This table contains calculated mean nearest-neighbour distance and band gap for 10 crystals that contain boron. Method: rev-vdW-DF2. Code: VASP.

| crystal | mean nearest-neighbour distance (Å) | band gap (eV) |
|---|---|---|
| AlIn2B3P6 (P-6) | 2.010 | 0.00 |
| Ga3B3P2N4 (P-6m2) | 1.860 | 0.00 |
| AlBPN (P-6m2) | 2.077 | 0.00 |
| B2TeC (R3m) | 1.794 | 0.00 |
| InB5As6 (Amm2) | 2.008 | 0.00 |
| GaBAsP (R3m) | 2.102 | 0.67 |
| ScAlB2N4 (P3m1) | 1.724 | 1.13 |
| AlB5N6 (Pm) | 1.468 | 2.04 |
| AlGa2B3N6 (R3) | 1.563 | 2.21 |
| B5SbN6 (Cm) | 1.507 | 2.77 |

A larger mean nearest-neighbour distance mostly goes with a smaller band gap in these crystals. A deviation: GaBAsP has mean nearest-neighbour distance 2.102 Å and band gap 0.67 eV, while Ga3B3P2N4 has mean nearest-neighbour distance 1.860 Å and band gap 0.00 eV. Although the mean nearest-neighbour distance of GaBAsP is larger, its band gap is larger. For the 4 members that contain phosphorus, the mean band gap is 0.17 eV. For all other members it is 1.36 eV.

Such calculations leave open whether all of these crystals can be made. A part of them exists only on paper.